Crystals that contain fluorine: band gap and static permittivity

Below are the band gap and static permittivity of 12 crystals that contain fluorine, all calculated in the unnamed code at the PBEsol level.

```
crystal       structure  band gap (eV)  static relative permittivity
Ba2IClF2           P4mm           4.33                          9.10
Ca4BrClF6            Pm           5.01                          7.43
La2YH6F3           R-3m           2.11                         14.19
MgF2           fluorite           6.25                          9.93
CsAs4F13            I-4           5.32                         10.88
RbKAlAgF6         F-43m           3.01                         10.96
LiF           rock salt           9.05                          9.43
BaTiF6             R-3m           4.54                         13.03
SnF3              Fm-3m           2.72                          9.02
HfNF       half-Heusler           3.85                         29.64
PbF3              Fm-3m           1.79                          8.35
CaF2             Pmc2_1           6.32                          8.73
```

The band gap ranges from 1.79 eV for PbF3 to 9.05 eV for LiF. Sorting by static permittivity gives no clear order in band gap.

Measured band gaps are usually larger than those from PBEsol.